For 11 crystals that contain tellurium, the table lists basal-plane lattice thermal conductivity at 300 K, Young's modulus and minimum optical phonon frequency. These are calculated values, obtained with PET-MAD-S 1.6 in UPET.

```
crystal,basal-plane lattice thermal conductivity at 300 K (W/(m K)),Young's modulus (GPa),min. optical phonon at Γ (cm⁻¹)
Zn4Te2SeS (P3m1),10.00,71.10,38.9
Cd4Te2SeS (P3m1),3.28,39.89,24.6
ZnTe (wurtzite),24.19,61.62,46.0
GeTe (R3m),5.03,57.83,111.8
CuGeAsTe (R3m),12.90,64.18,52.0
Zn5Cd2Te7 (R3m),6.90,52.32,19.9
Tl2CuAgTe4 (I-4),2.78,37.21,37.9
Zn3CdTe2Se2 (P3m1),5.86,55.42,29.1
MgZn4Te5 (I-4m2),21.09,55.31,39.1
MgZn3Te2Se2 (P3m1),9.66,56.83,35.2
CsLaTe2 (R-3m),1.60,36.33,53.3
```

The table suggests that the basal-plane lattice thermal conductivity at 300 K tends to be higher in crystals whose Young's modulus is higher, at least as a rule. GeTe goes against this: its Young's modulus is higher than that of MgZn4Te5 (57.83 GPa against 55.31 GPa), yet its basal-plane lattice thermal conductivity at 300 K is lower (5.03 W/(m K) against 21.09 W/(m K)). These results don't show whether each crystal can be made, and a few of them have only ever existed on paper.